Calculated values of minimum direct gap, electron affinity and ionisation energy for 8 films that contain magnesium follow. All runs used PBEsol in VASP.

| crystal | crystal structure | film | minimum direct gap (eV) | electron affinity (eV) | ionisation energy (eV) |
|---|---|---|---|---|---|
| Sr2MgH5Cl(10-10) | – | 9 Å, Cl at the surface | 2.104 | 1.86 | 3.961 |
| Mg2ZnO3(010) | Immm | 6.3 Å | 2.417 | 2.61 | 5.030 |
| Sr2MgH5I(10-10) | – | 9 Å, I at the surface | 1.816 | 3.20 | 5.012 |
| Mg2AsI(11-20) | R3m | 4.4 Å | 2.122 | 3.38 | 5.272 |
| MgZnCd3Te5(11-20) | R3m | 6.8 Å | 1.702 | 3.63 | 5.337 |
| MgCd3Te4(11-20) | R3m | 6.9 Å | 1.706 | 3.65 | 5.360 |
| MgZnO2(11-20) | – | 8 Å, Mg at the surface | 0.899 | 3.80 | 4.700 |
| MgZnCdO3(11-20) | P3m1 | 5.0 Å | 1.637 | 4.10 | 5.637 |

As a rule, a larger minimum direct gap goes with a smaller electron affinity in this table. Mg2ZnO3(010) runs against this: its minimum direct gap is larger than that of Sr2MgH5Cl(10-10) (2.417 eV against 2.104 eV), but its electron affinity is larger (2.61 eV against 1.86 eV). The electron affinity of Sr2MgH5Cl(10-10) is 1.86 eV, that of Mg2AsI(11-20) 3.38 eV, although their minimum direct gap is nearly the same (2.104 eV against 2.122 eV). The minimum direct gap ranges from 0.899 eV for MgZnO2(11-20) to 2.417 eV for Mg2ZnO3(010).